I calculated the band gap and maximum atomic spin moment of 6 crystals of space group P3m1 that contain oxygen with PBE in FLEUR MaX-R8.1, and the table below lists the results. I used structures relaxed beforehand with PBEsol. The mean atomic mass is not a result of the calculations. It follows from the formula.

```
crystal   band gap (eV)  mean atomic mass (u)  max. spin moment of an atom (μB)
LaGdO3              3.3                    69                              6.88
LaGd2YO6            3.2                    64                              6.88
GdYO3               3.3                    59                              6.88
MgCoO2              0.2                    29                              2.46
ZnCoO2              0.0                    39                              2.45
GaCuO2              0.0                    41                              0.00
```

As a rough rule, a larger maximum atomic spin moment comes with a larger band gap in these crystals.